Using VASP with PBEsol, the maximum shift of a host atom and gap between filled and empty levels were calculated for each of 6 point defects in crystals that contain cadmium, and the table records the results.

\begin{tabular}{lrrrr}
\hline
crystal & crystal structure & defect & max. shift of a host atom (Å) & gap between filled and empty levels (eV) \\
\hline
Mg2ZnCdO4 & R-3m & Mg-on-Cd antisite, cell of 32 atoms & 0.12 & 2.0 \\
Zn2CdSeS2 & Imm2 & Zn-on-Cd antisite, cell of 30 atoms & 0.16 & 1.2 \\
Be3CdSeS3 & P3m1 & S vacancy (site 3 of 3), cell of 31 atoms & 0.23 & 0.8 \\
Zn4CdSe5 & R3m & Se vacancy (site 3 of 5), cell of 29 atoms & 0.65 & 1.0 \\
MgCdHgS3 & P3m1 & S vacancy (next to 1 Cd and 3 Mg), cell of 23 atoms & 0.78 & 1.0 \\
Cd3Hg3Se5S & P3m1 & S interstitial, cell of 37 atoms & 1.48 & 0.0 \\
\hline
\end{tabular}

The largest maximum shift of a host atom in the table belonged to the S interstitial in Cd3Hg3Se5S, at 1.48 Å, while the Mg-on-Cd antisite in Mg2ZnCdO4 had the smallest maximum shift of a host atom, at 0.12 Å. When the crystals were compared by gap between filled and empty levels and by maximum shift of a host atom, a larger gap between filled and empty levels was mostly matched by a smaller maximum shift of a host atom. Comparing the S vacancy in MgCdHgS3 with the S vacancy in Be3CdSeS3 gave a counterexample. The gap between filled and empty levels of the S vacancy in MgCdHgS3, 1.0 eV, was larger than that of the S vacancy in Be3CdSeS3, 0.8 eV, whereas its maximum shift of a host atom, 0.78 Å, was larger than the 0.23 Å found for the S vacancy in Be3CdSeS3. The 3 crystals that contain zinc had a mean maximum shift of a host atom of 0.31 Å, against 0.83 Å for the rest.